### Computed mean nearest-neighbour distance, density and formation energy for crystals of four elements

For 11 crystals of four elements, the following table gives the mean nearest-neighbour distance, density and formation energy as calculated with PBE+D3(BJ) in VASP. The mean atomic mass is not a result of the calculations. It follows directly from the formula.

```
crystal              mean nearest-neighbour distance (Å)  mean atomic mass (u)  density (g/cm³)  formation energy (eV/atom)
VSnBC (R3m)                                         1.98                 48.12              6.5                       0.239
ZnCuSn2O4 (I4mm)                                    2.03                 53.79              5.5                      -0.976
HfPt2TeS5 (Cm)                                      2.44                 95.17              7.7                      -0.711
TiMoSe2S2 (Pm)                                      2.45                 60.98              5.4                      -0.915
TaAlSe2S2 (Pm)                                      2.45                 71.67              5.8                      -0.871
ZrWTe2S2 (Pm)                                       2.59                 99.06              7.0                      -0.777
Ga5In3Te3Se5 (P3m1)                                 2.59                 91.92              5.4                      -0.391
ReMoTe3S (P3m1)                                     2.61                116.17              8.9                      -0.176
Hf3Ti2Te4Se6 (P3m1)                                 2.68                107.70              7.3                      -1.063
TaNbTe2Se2 (P-6m2)                                  2.70                114.50              8.2                      -0.566
Re2WMoTe8 (Pm)                                      2.70                139.42              9.5                      -0.074
```

A higher mean atomic mass mostly goes with a higher density here, although the trend is not strict. Ga5In3Te3Se5 goes against this: its mean atomic mass is higher than that of VSnBC (91.92 u against 48.12 u), yet its density is lower (5.4 g/cm³ against 6.5 g/cm³).

Ga5In3Te3Se5 has heavier atoms than VSnBC, but they also take up more room, 28.209 Å³ per atom compared with 12.352 Å³. Density is mean atomic mass over volume per atom, so this larger volume is what makes Ga5In3Te3Se5 the less dense crystal. On average, the density is 7.7 g/cm³ for the 7 crystals that contain tellurium and 5.8 g/cm³ for the rest.